For 8 crystals that contain titanium, I ran vdW-DF-C09 calculations in SIESTA and collected the net spin moment per atom and density of states near the Fermi level in the table below. These runs start from structures that had already been relaxed with PBE.

```
crystal     structure  net moment per atom (μB)  DOS within 0.2 eV of the Fermi level (states/eV per atom)
Ti2NbPbO6         R32                       0.0                                                      0.600
Ti3Ag      Cu3Au type                       0.0                                                      1.838
TiFe2BiO6          R3                       0.0                                                      0.809
TiRu2BiO6          R3                       0.1                                                      0.555
LuScTi2O6       P-3m1                       0.1                                                      0.454
TiTaO4           Cmmm                       0.1                                                      0.533
ZrTi2PbO6         R32                       0.1                                                      0.538
TiFeO3            R-3                       0.8                                                      0.451
```

There is a tendency for the net spin moment per atom to be smaller where the density of states near the Fermi level is higher. Compare LuScTi2O6 and TiFeO3: almost equal in density of states near the Fermi level (0.454 states/eV per atom vs. 0.451 states/eV per atom), yet the net spin moment per atom differs clearly (0.1 μB vs. 0.8 μB). The extremes of the density of states near the Fermi level are Ti3Ag at 1.838 states/eV per atom and TiFeO3 at 0.451 states/eV per atom.